**Crystals that contain magnesium: transverse speed of sound, elastic constant C12 and elastic constant C33**

This section reports transverse speed of sound, elastic constant C12 and elastic constant C33 of 14 crystals that contain magnesium, computed with rigid-ion Morse in LAMMPS 22 Jul 2025.

```
crystal               transverse speed of sound (km/s)  C12 (GPa)  C33 (GPa)
Mg4ZnO5 (I4/m)                                   4.915     104.18        299
Mg3SiO5 (P4/nmm)                                 4.771      70.85        186
Mg4SiGeSn2O12 (R3)                               4.427     136.07        345
Mg2ZrSiO6 (R3)                                   4.217     143.64        226
Mg4ScAlO7 (P6_3/mmc)                             3.916     131.84        262
Mg2Ge3O8 (P6_3mc)                                3.740     136.05        205
Mg2Zn2Ge3SnO12 (R3)                              3.708     142.53        284
Mg3ZnSi2O8 (P-3m1)                               3.620      88.11        332
MgTiZnSnO6 (R3)                                  3.570     120.58        239
Mg2GeO4 (P-3m1)                                  3.529      79.89        308
Sr3MgO4 (P4/mmm)                                 3.117      70.94        191
Mg3ZnGe2O8 (P-3m1)                               2.898      89.24        314
Mg3Zn4O7 (R3m)                                   2.769     112.05        223
Mg2Zn5O7 (R3m)                                   2.689     115.69        230
```

The transverse speed of sound and the elastic constant C12 show no consistent trend with respect to each other here.